This table collects the mean nearest-neighbour distance and density of 14 crystals of four elements. Each value was calculated in UPET with PET-OMat-S.

| crystal | structure | mean nearest-neighbour distance (Å) | density (g/cm³) |
|---|---|---|---|
| Fe2Co2NiPt3 | I4mm | 2.5526 | 13.91 |
| TaAlW2Mo4 | R-3m | 2.7277 | 12.43 |
| MnCoNiPt | Pmmm | 2.5911 | 12.19 |
| TaVMoC2 | R3m | 2.1155 | 10.11 |
| CuRhSbAs | P3m1 | 2.5898 | 8.27 |
| SrTaNO2 | I4/mcm | 2.1620 | 7.88 |
| Sr2LaFeO6 | R-3 | 2.0873 | 5.38 |
| Zn2InCuSe4 | I-42m | 2.4767 | 5.30 |
| MgGeBiP | R3m | 2.6000 | 5.19 |
| Co4NiPdS8 | F-43m | 2.2302 | 5.15 |
| CsLaTi2S6 | P-6m2 | 2.6149 | 4.14 |
| Na2Zn2TeC | Pmm2 | 2.4054 | 4.02 |
| KPtS6I | P-31m | 2.5667 | 3.54 |
| Al2BAs2P | P3m1 | 2.2529 | 3.49 |

The density ranges from 3.49 g/cm³ for Al2BAs2P to 13.91 g/cm³ for Fe2Co2NiPt3. The values in the table reveal no clear connection between mean nearest-neighbour distance and density. Splitting the table by whether the crystals contain cobalt gives a mean density of 10.42 g/cm³ for those 3 and 6.34 g/cm³ for the rest. With a mean nearest-neighbour distance of 2.5911 Å for MnCoNiPt and 2.6149 Å for CsLaTi2S6, the two crystals are almost equal in this respect. Their density, however, is 12.19 g/cm³ and 4.14 g/cm³.